**Effective hole mass and maximum atomic spin moment for a set of crystals that contain calcium**

Listed are 7 crystals that contain calcium together with their effective hole mass and maximum atomic spin moment. The values were calculated in VASP 6.6.1 with PBEsol.

```
crystal            hole mass (mₑ)  max. spin moment of an atom (μB)
CaMnZnO4 (I4mm)              2.15                             2.480
CaCr2O4 (spinel)             2.91                             2.843
Ca2NiMoO6 (Fm-3m)            0.64                             1.547
CaMgCr4O8 (F-43m)            3.85                             2.840
CaMnSeS (Cm)                 0.50                             4.247
Ca3Mn2O8 (R-3m)              1.92                             1.577
Ca3Mn2O7 (Cmcm)              2.22                             2.617
```

The maximum atomic spin moment ranges from 1.547 μB for Ca2NiMoO6 to 4.247 μB for CaMnSeS. Comparing the maximum atomic spin moment with the effective hole mass across the table reveals no evident trend.